Volume per atom, bulk modulus and maximum zone-centre phonon frequency without LO shift in a set of crystals of space group P3m1

We calculated the volume per atom, bulk modulus and maximum zone-centre phonon frequency without LO shift of 9 crystals of space group P3m1 with SevenNet-l3i5, using SevenNet. The table shows the results.

```json
[
  {"crystal": "YScAlN3", "volume per atom (Å³)": 11.6, "bulk modulus (GPa)": 180, "max. phonon at Γ, no LO shift (cm⁻¹)": 701},
  {"crystal": "NbVC", "volume per atom (Å³)": 12.8, "bulk modulus (GPa)": 212, "max. phonon at Γ, no LO shift (cm⁻¹)": 612},
  {"crystal": "Zn5CoO6", "volume per atom (Å³)": 12.4, "bulk modulus (GPa)": 129, "max. phonon at Γ, no LO shift (cm⁻¹)": 516},
  {"crystal": "Ga2CO", "volume per atom (Å³)": 12.8, "bulk modulus (GPa)": 134, "max. phonon at Γ, no LO shift (cm⁻¹)": 642},
  {"crystal": "ZnCdCuO3", "volume per atom (Å³)": 13.6, "bulk modulus (GPa)": 113, "max. phonon at Γ, no LO shift (cm⁻¹)": 526},
  {"crystal": "Be2Hg2SeS3", "volume per atom (Å³)": 21.1, "bulk modulus (GPa)": 60, "max. phonon at Γ, no LO shift (cm⁻¹)": 592},
  {"crystal": "Mg4TiSiO8", "volume per atom (Å³)": 11.2, "bulk modulus (GPa)": 105, "max. phonon at Γ, no LO shift (cm⁻¹)": 888},
  {"crystal": "MgZnCdSe3", "volume per atom (Å³)": 26.8, "bulk modulus (GPa)": 47, "max. phonon at Γ, no LO shift (cm⁻¹)": 277},
  {"crystal": "NbMo3CN3", "volume per atom (Å³)": 10.6, "bulk modulus (GPa)": 343, "max. phonon at Γ, no LO shift (cm⁻¹)": 687}
]
```

The highest maximum zone-centre phonon frequency without LO shift belongs to Mg4TiSiO8, at 888 cm⁻¹, while MgZnCdSe3 has the lowest, at 277 cm⁻¹. Crystals with a higher maximum zone-centre phonon frequency without LO shift mostly have a smaller volume per atom.

Be2Hg2SeS3 and Zn5CoO6 break the pattern. The maximum zone-centre phonon frequency without LO shift is 592 cm⁻¹ for Be2Hg2SeS3 and 516 cm⁻¹ for Zn5CoO6, yet the volume per atom of Be2Hg2SeS3, 21.1 Å³, is larger than the 12.4 Å³ of Zn5CoO6. Taking the 3 crystals that contain zinc separately, their mean maximum zone-centre phonon frequency without LO shift is 440 cm⁻¹, compared with 687 cm⁻¹ for the remaining crystals.